**Calculated maximum atomic spin moments of crystals of four elements**

Calculations were carried out with VASP at the LDA level for 11 crystals of four elements. The maximum atomic spin moments obtained are listed below. All structures had been relaxed previously, using PBE. The column for the mean atomic mass is given by the formula and does not depend on the calculations.

| crystal | structure | max. spin moment of an atom (μB) | mean atomic mass (u) |
|---|---|---|---|
| La2AlRuO6 | P4/mmm | 0.00 | 50 |
| Al4Co2NiRh | P4/mmm | 0.23 | 48 |
| SrRu2PbO6 | Imm2 | 0.92 | 59 |
| Ba2TiRuO6 | Fm-3m | 1.21 | 52 |
| GaFe2NiN | P4/mmm | 1.51 | 51 |
| Co4NiPtRu2 | P2/m | 1.51 | 86 |
| GaFeNi2N | P4/mmm | 1.77 | 51 |
| Fe3CoNi2Sn6 | Cmmm | 1.83 | 88 |
| Li2Mn3CuO8 | R-3m | 2.61 | 26 |
| CsCrP2Te7 | C2 | 2.77 | 104 |
| La2MnAlO6 | P4/mmm | 3.11 | 46 |

- From the values obtained, no clear connection between the maximum atomic spin moment and the mean atomic mass is found.
- Averaged over the 4 crystals that contain ruthenium, the maximum atomic spin moment is 0.91 μB. For the remaining crystals, the average is 1.98 μB.
- The largest maximum atomic spin moment in the table is found for La2MnAlO6 (3.11 μB), and the smallest for La2AlRuO6 (0.00 μB).